Here are 10 point defects in crystals that contain manganese with their density of states near the Fermi level and distance to the site's neighbours. Every value comes from a PBEsol calculation run in Quantum ESPRESSO.

| crystal | crystal structure | defect | DOS within 0.4 eV of the Fermi level (states/eV per atom) | mean distance to neighbours (Å) |
|---|---|---|---|---|
| MnFeNi6 | P4/mmm | 16.7% Li, −2% biaxial strain in the (001) plane | 0.8 | 2.480 |
| MnZn | CsCl type | 25% Ni | 0.6 | 2.523 |
| TiMn2 | P6_3/mmc | 12.5% Cr | 1.2 | 2.382 |
| Na2Mn2AsP | P4mm | Sb-doped, cell of 24 atoms | 0.6 | 2.575 |
| MnAlGe | P4/nmm | 25% Si | 0.6 | 2.568 |
| MnAl2Ni3 | P4/mmm | Pd-doped, cell of 24 atoms | 0.6 | 2.563 |
| Mn3AlC | Pm-3m | 25% B | 0.9 | 1.926 |
| MnNiSb | half-Heusler | 25% Cu | 0.3 | 2.574 |
| MnFe2Ni9 | P4/mmm | 5.56% Au | 0.7 | 2.558 |
| MnNi2Sn | Heusler | 25% Mg | 0.6 | 2.650 |

TiMn2 with 12.5% Cr has the highest density of states near the Fermi level in the table, at 1.2 states/eV per atom, and MnNiSb with 25% Cu the lowest, at 0.3 states/eV per atom. A higher density of states near the Fermi level mostly comes with a smaller distance to the site's neighbours. Compare MnNi2Sn with 25% Mg with MnNiSb with 25% Cu. MnNi2Sn with 25% Mg has a higher density of states near the Fermi level, 0.6 states/eV per atom against 0.3 states/eV per atom, and still its distance to the site's neighbours, at 2.650 Å, is larger than that of MnNiSb with 25% Cu, at 2.574 Å.